The values in the table were not taken from experiment but calculated with r2SCAN in VASP: they gave the ionisation energy and minimum direct gap of 13 films that contain phosphorus. We took the crystal structures as previously relaxed with PBE.

```
crystal           crystal structure                   film  ionisation energy (eV)  minimum direct gap (eV)
BaZnPF(100)                  P4/nmm                  8.3 Å                   3.927                    1.506
LiBeP(100)                   P4/nmm                  9.0 Å                   4.612                    1.924
Al3GaPN3(11-20)                P3m1                  8.3 Å                   4.720                    0.963
Al4Bi2SbP(11-20)               P3m1                  6.5 Å                   4.914                    0.512
GaIn4As3P2(100)                Imm2                  6.4 Å                   5.201                    1.083
In5AsP4(100)                  I-4m2                  6.4 Å                   5.326                    1.288
AlIn2As2P(010)                   Cm                  6.3 Å                   5.435                    1.220
AlIn4As4P(11-20)                R3m                  4.3 Å                   5.524                    2.057
GaP(110)                zinc blende                  9.7 Å                   5.582                    1.960
AlIn4P5(11-20)                  R3m                  8.3 Å                   5.595                    1.756
InP(110)                zinc blende                  4.2 Å                   5.630                    2.155
AlInP2(11-20)                     –  8 Å, P at the surface                   5.790                    2.080
AlP(10-10)                 wurtzite                 16.8 Å                   5.941                    2.301
```

As a rule, though not without exceptions, the crystals with the larger minimum direct gap were also those with the higher ionisation energy. One exception was LiBeP(100). Its minimum direct gap of 1.924 eV was larger than the 1.220 eV of AlIn2As2P(010), but its ionisation energy of 4.612 eV was lower than the 5.435 eV of AlIn2As2P(010).

Although their minimum direct gaps were close (1.924 eV for LiBeP(100), 1.960 eV for GaP(110)), the ionisation energies differed clearly: 4.612 eV against 5.582 eV. The 7 crystals that contain indium had a mean ionisation energy of 5.500 eV, against 4.949 eV for the rest.